Survey of crystals that contain antimony: formation energy, elastic constant C12 and minimum optical phonon frequency

The table lists the formation energy, elastic constant C12 and minimum optical phonon frequency of 10 crystals that contain antimony, all calculated with PET-OMAD-S in UPET.

```
crystal,formation energy (eV/atom),C12 (GPa),min. optical phonon at Γ (cm⁻¹)
Si3Sb4 (P6_3/m),0.3884,31,-32.4
TiCdSb2 (R3m),0.0936,73,48.8
B5SbAs2P2 (R3m),-0.0370,68,75.4
Ga3In4Sb7 (R3m),-0.0776,28,21.8
In5Sb2P3 (I-4m2),-0.1138,27,33.9
AlIn4Sb3As2 (R3m),-0.1151,30,26.7
AlGa7Sb8 (P3m1),-0.1199,34,21.8
Ga7Sb6As (R3m),-0.1389,32,25.0
Al3Sb2P (I-4m2),-0.2173,27,60.6
Al3SbP2 (P3m1),-0.3562,50,60.1
```

Knowing the minimum optical phonon frequency of a crystal here says little about its elastic constant C12. For the elastic constant C12, the mean is 28 GPa over the 3 crystals that contain indium and 45 GPa over all others. The minimum optical phonon frequency hardly separates Al3Sb2P from Al3SbP2 (60.6 cm⁻¹ against 60.1 cm⁻¹). Their elastic constants C12, 27 GPa and 50 GPa, differ clearly. The table lists imaginary phonon frequencies as negative numbers. Any such value shows that the structure is unstable in this form.